Computed maximum atomic spin moment and density of states near the Fermi level for point defects in crystals that contain cobalt

For 7 point defects in crystals that contain cobalt, the maximum atomic spin moment and density of states near the Fermi level have been calculated with SCAN, using VASP. The results are collected in the table below. Before the present calculations, PBE had been used to relax the crystal structures.

```
crystal   crystal structure                                                             defect  max. spin moment of an atom (μB)  DOS within 0.4 eV of the Fermi level (states/eV per atom)
YCo3B2               P6/mmm                                 Co-on-B antisite, cell of 36 atoms                              1.99                                                        0.5
AlFeCo2              P4/mmm                                                             25% Ge                              3.02                                                        0.3
Al3CoAg2               P3m1                                          B-doped, cell of 24 atoms                              0.94                                                        0.4
Sr2Co2O5             P4/mmm                         O vacancy (next to 2 Co), cell of 35 atoms                              2.64                                                        0.3
Fe3CoNi8               Pmmm                                                           12.5% Au                              3.23                                                        0.6
Co2Rh                 P-6m2                                                           4.17% Au                              2.13                                                        0.9
CoNi3Si8               Pmmm  Co-on-Si antisite (next to 2 Co, 2 Ni and 6 Si), cell of 24 atoms                              1.88                                                        0.3
```

Of the crystals in the table, Fe3CoNi8 with 12.5% Au has the largest maximum atomic spin moment, at 3.23 μB, and B-doped Al3CoAg2 the smallest, at 0.94 μB. A comparison of maximum atomic spin moment and density of states near the Fermi level across the table reveals no clear trend.